### On the maximum shift of a host atom and maximum gap near the Fermi level of point defects in crystals that contain sulfur

For 7 point defects in crystals that contain sulfur, the maximum shift of a host atom and maximum gap near the Fermi level were calculated with PBE+D3(BJ) in VASP 6.6.1, and the results are collected in the following table.

| crystal | crystal structure | defect | max. shift of a host atom (Å) | max. gap near the Fermi level (eV) |
|---|---|---|---|---|
| SbSBr | Pnma | Br interstitial, cell of 25 atoms | 0.9 | 1.0 |
| ZrHf2Se2S4 | C2/m | Se-on-Hf antisite, cell of 27 atoms | 0.1 | 0.8 |
| W3MoSe2S6 | P3m1 | Mo-on-W antisite (site 1 of 3), cell of 36 atoms | 0.0 | 0.7 |
| W2Mo2Se5S3 | Pm | S vacancy (site 1 of 3), cell of 23 atoms | 0.1 | 0.6 |
| W2Mo2Se3S5 | Pm | Se-on-Mo antisite (next to 5 S and 1 Se), cell of 24 atoms | 0.1 | 0.5 |
| Mo4TeSe4S3 | Pm | Mo vacancy (next to 3 S, 2 Se and 1 Te), cell of 23 atoms | 0.7 | 0.3 |
| BiSb5Te5S4 | Cm | Sb vacancy (site 3 of 5), cell of 29 atoms | 0.5 | 0.2 |

The largest maximum shift of a host atom in the table is found for the Br interstitial in SbSBr (0.9 Å), and the smallest maximum shift of a host atom for the Mo-on-W antisite in W3MoSe2S6 (0.0 Å). No clear relation between the maximum shift of a host atom and the maximum gap near the Fermi level can be discerned in this table. The mean maximum shift of a host atom is 0.1 Å among the 3 crystals that contain tungsten and 0.6 Å among the remaining ones.